# Calculated values of elastic constant C13 and minimum optical phonon frequency for crystals of space group R3c

The table lists the elastic constant C13 and minimum optical phonon frequency of 7 crystals of space group R3c, calculated with MACE-MPA-0 in MACE. The mean atomic mass was not calculated but followed directly from the formula of each crystal.

| crystal | C13 (GPa) | min. optical phonon at Γ (cm⁻¹) | mean atomic mass (u) |
|---|---|---|---|
| CdSnO3 | 96.6 | 89 | 56 |
| GdGaO3 | 70.9 | 104 | 55 |
| AlInO3 | 84.7 | 140 | 38 |
| AlGaO3 | 119.5 | 185 | 29 |
| YGaO3 | 67.9 | 150 | 41 |
| ZnSiTe3 | 34.4 | 30 | 95 |
| GaInO3 | 95.3 | 127 | 47 |

The minimum optical phonon frequency ranged from 30 cm⁻¹ for ZnSiTe3 to 185 cm⁻¹ for AlGaO3. In most cases, a higher mean atomic mass was accompanied by a lower minimum optical phonon frequency. The trend was broken by YGaO3 and AlInO3: although the mean atomic mass was higher for YGaO3 (41 u) than for AlInO3 (38 u), the minimum optical phonon frequency of YGaO3 was higher, at 150 cm⁻¹ against 140 cm⁻¹. Grouping the crystals showed that the 4 that contain gallium had an average minimum optical phonon frequency of 142 cm⁻¹, while the remaining ones had an average of 86 cm⁻¹.